## Calculated ionisation energy and minimum direct gap for single layers

The table lists the ionisation energy and minimum direct gap of 10 single layers, calculated with HSE06@PBE in GPAW. Before the calculations, each structure was relaxed using PBEsol.

\begin{tabular}{lrr}
\hline
crystal & ionisation energy (eV) & minimum direct gap (eV) \\
\hline
MoCl3 & 5.828 & 0.639 \\
BAs & 5.108 & 1.184 \\
TeI & 5.825 & 1.510 \\
HgBiSe2S & 5.601 & 1.582 \\
W2MoTe6 & 4.836 & 1.647 \\
InBr & 5.348 & 2.942 \\
SnI2 & 6.147 & 3.035 \\
CdHgBr4 & 7.715 & 3.418 \\
PbI2 & 6.730 & 3.564 \\
CaCl2 & 9.185 & 7.745 \\
\hline
\end{tabular}

The minimum direct gap and the ionisation energy tend to rise together: a larger minimum direct gap usually comes with a higher ionisation energy. W2MoTe6 and MoCl3 run counter to this tendency. The minimum direct gap of W2MoTe6 (1.647 eV) exceeds that of MoCl3 (0.639 eV), whereas the ionisation energy of W2MoTe6 (4.836 eV) is lower than that of MoCl3 (5.828 eV). The minimum direct gap is largest for CaCl2, at 7.745 eV, and smallest for MoCl3, at 0.639 eV.